Crystals of space group P4/mmm that contain chlorine: computed bulk modulus, Debye temperature and volume per atom

Collected here are the bulk modulus, Debye temperature and volume per atom of 15 crystals of space group P4/mmm that contain chlorine, as obtained from PBEsol calculations in Quantum ESPRESSO. Derived from the formula alone, the mean atomic mass is not a calculated result.

| crystal | bulk modulus (GPa) | elastic Debye temperature (K) | volume per atom (Å³) | mean atomic mass (u) |
|---|---|---|---|---|
| Tl2BrCl | 28.4 | 133.60 | 28.42 | 131 |
| Ag2BrCl | 54.5 | 147.60 | 21.61 | 83 |
| RbAgCl2 | 28.2 | 175.48 | 27.05 | 66 |
| K2ICl | 14.6 | 166.12 | 37.21 | 60 |
| K2PtCl4 | 14.7 | 169.61 | 28.22 | 59 |
| Rb2ClF | 19.6 | 192.40 | 29.79 | 56 |
| Na2ICl | 19.6 | 203.97 | 28.16 | 52 |
| NaAgCl2 | 40.7 | 219.14 | 20.85 | 50 |
| SrCaPCl | 43.6 | 347.30 | 26.08 | 49 |
| Li2ICl | 26.4 | 263.90 | 21.54 | 44 |
| KNaCl2 | 21.5 | 264.35 | 26.64 | 33 |
| K2ClF | 22.8 | 269.77 | 25.61 | 33 |
| K2HCl | 17.7 | 269.24 | 27.42 | 29 |
| Na2ClF | 31.6 | 363.06 | 17.90 | 25 |
| Li6BrClO2 | 54.2 | 559.98 | 11.77 | 19 |

- The Debye temperature spans from 133.60 K for Tl2BrCl up to 559.98 K for Li6BrClO2.
- In most cases, a crystal with a higher mean atomic mass has a lower Debye temperature.
- Compared with KNaCl2, SrCaPCl has the higher mean atomic mass (49 u against 33 u). Even so, its Debye temperature is higher: 347.30 K against 264.35 K.
- Along the series Li2ICl 263.90 K, Na2ICl 203.97 K, K2ICl 166.12 K, in which one element moves down its group, the Debye temperature falls at each step.